# Computed minimum direct gaps for a set of crystals that contain titanium

The table below lists the minimum direct gaps of 16 crystals that contain titanium, calculated with PBEsol in CP2K 2026.2. The geometries used here were obtained from an earlier relaxation with r2SCAN. The calculations do not produce the mean atomic mass, which is determined by the formula of each crystal.

```json
[
  {"crystal": "TiRuTe", "structure": "half-Heusler", "minimum direct gap (eV)": 1.114, "mean atomic mass (u)": 92.2},
  {"crystal": "Ba2HfTiO6", "structure": "Amm2", "minimum direct gap (eV)": 3.182, "mean atomic mass (u)": 59.7},
  {"crystal": "Hf3TiO8", "structure": "P-4m2", "minimum direct gap (eV)": 2.329, "mean atomic mass (u)": 59.3},
  {"crystal": "Ti3SnPb2O9", "structure": "P4/mmm", "minimum direct gap (eV)": 1.274, "mean atomic mass (u)": 54.7},
  {"crystal": "Lu2Ti2O7", "structure": "Fd-3m", "minimum direct gap (eV)": 2.633, "mean atomic mass (u)": 50.7},
  {"crystal": "Sr2HfTiO6", "structure": "P4/mmm", "minimum direct gap (eV)": 2.185, "mean atomic mass (u)": 49.8},
  {"crystal": "TiWO5", "structure": "C2", "minimum direct gap (eV)": 2.225, "mean atomic mass (u)": 44.5},
  {"crystal": "KLaTiO4", "structure": "P4/nmm", "minimum direct gap (eV)": 2.519, "mean atomic mass (u)": 41.4},
  {"crystal": "SrTi2SnO6", "structure": "P4/mmm", "minimum direct gap (eV)": 1.566, "mean atomic mass (u)": 39.8},
  {"crystal": "TiSnO4", "structure": "I4_1md", "minimum direct gap (eV)": 1.577, "mean atomic mass (u)": 38.4},
  {"crystal": "NaLaTi2O6", "structure": "P4/mmm", "minimum direct gap (eV)": 2.118, "mean atomic mass (u)": 35.4},
  {"crystal": "Ti3N2O3", "structure": "Cmcm", "minimum direct gap (eV)": 1.573, "mean atomic mass (u)": 27.5},
  {"crystal": "TiO2", "structure": "P2_1/c", "minimum direct gap (eV)": 2.331, "mean atomic mass (u)": 26.6},
  {"crystal": "TiO2", "structure": "P6_222", "minimum direct gap (eV)": 3.465, "mean atomic mass (u)": 26.6},
  {"crystal": "TiSiC2", "structure": "P3m1", "minimum direct gap (eV)": 1.324, "mean atomic mass (u)": 25.0},
  {"crystal": "TiSiO4", "structure": "P-6m2", "minimum direct gap (eV)": 3.856, "mean atomic mass (u)": 23.3}
]
```

No clear trend links the mean atomic mass to the minimum direct gap across this set.